Calculated band gaps of crystals that contain germanium

The band gaps of 13 crystals that contain germanium were calculated with HSE06 by means of the unnamed code. The values are reported in the table below. The geometries had been obtained in advance by relaxation with PBE. It should be borne in mind that the mean atomic mass is determined by the chemical formula alone and was not calculated.

| crystal | mean atomic mass (u) | band gap (eV) |
|---|---|---|
| Zr2Ge2TeO (P4mm) | 78.6 | 0.000 |
| ZrHfGe2O8 (C222) | 45.2 | 4.418 |
| Ge2C (Fd-3m) | 52.4 | 0.000 |
| HfGeO4 (I4_1md) | 52.5 | 3.465 |
| SiGe (zinc blende) | 50.4 | 1.162 |
| GeSnO4 (Immm) | 42.6 | 2.480 |
| RuGe (P2_13) | 86.8 | 0.604 |
| Ge2Sn3O10 (Cmmm) | 44.1 | 2.446 |
| HfSi2GeO8 (C2) | 36.3 | 6.167 |
| Si3Ge3N8 (P-6) | 29.6 | 4.505 |
| Ge3N4 (Fd-3m) | 39.1 | 3.179 |
| Ag4GeCS6 (Cm) | 59.0 | 1.437 |
| Zn4SiGeO8 (I-4) | 35.0 | 4.058 |

In general, a higher mean atomic mass is accompanied by a smaller band gap, although the relation is not strict. Comparison of ZrHfGe2O8 with Ge3N4 shows a departure from this pattern. The mean atomic mass of ZrHfGe2O8 is higher (45.2 u compared with 39.1 u), whereas its band gap is larger (4.418 eV compared with 3.179 eV). For Ge2C and HfGeO4 the mean atomic mass is practically the same, 52.4 u against 52.5 u. The band gap, however, is 0.000 eV in the one case and 3.465 eV in the other.